For 11 films that contain sulfur, the table gives the mean nearest-neighbour distance, band gap and ionisation energy as calculated with PBE+D3. The calculations were run in SIESTA.

| crystal | crystal structure | film | mean nearest-neighbour distance (Å) | band gap (eV) | ionisation energy (eV) |
|---|---|---|---|---|---|
| BaSnS2(010) | P2_1/c | 6.0 Å | 2.73 | 1.979 | 3.704 |
| BaAg2S2(11-20) | P-3m1 | 8.8 Å | 2.66 | 1.283 | 3.949 |
| NaBiS2(11-20) | R-3m | 6.0 Å | 2.81 | 0.503 | 4.338 |
| Zn3Te2S(10-10) | – | 11 Å, S at the surface | 2.48 | 1.629 | 5.344 |
| CdHgTeS(11-20) | R3m | 4.4 Å | 2.59 | 1.821 | 5.505 |
| CdHgSeS(11-20) | R3m | 4.2 Å | 2.54 | 1.779 | 5.722 |
| Zn5Se3S2(110) | – | 10 Å, S at the surface | 2.38 | 1.945 | 5.723 |
| CdS(110) | zinc blende | 10.3 Å | 2.52 | 1.749 | 5.835 |
| Cd4SeS3(010) | Cm | 10.6 Å | 2.53 | 1.813 | 5.891 |
| Al2S3(10-11) | R-3c | 5.0 Å | 2.27 | 1.871 | 6.018 |
| CdSO4(100) | Pmn2_1 | 13.2 Å | 1.64 | 2.571 | 7.377 |

Across most of the table, the crystals with a higher ionisation energy are the ones with a smaller mean nearest-neighbour distance. Zn3Te2S(10-10) and CdHgSeS(11-20) are one counterexample. The ionisation energy of CdHgSeS(11-20) (5.722 eV) is higher than that of Zn3Te2S(10-10) (5.344 eV), but the mean nearest-neighbour distance of CdHgSeS(11-20) (2.54 Å) is larger than that of Zn3Te2S(10-10) (2.48 Å).

Likewise, Cd4SeS3(010) has a higher ionisation energy than Zn5Se3S2(110) (5.891 eV and 5.723 eV), while its mean nearest-neighbour distance is larger than that of Zn5Se3S2(110) (2.53 Å and 2.38 Å). Looking at the mean nearest-neighbour distance column, NaBiS2(11-20) comes out on top with 2.81 Å and CdSO4(100) at the bottom with 1.64 Å.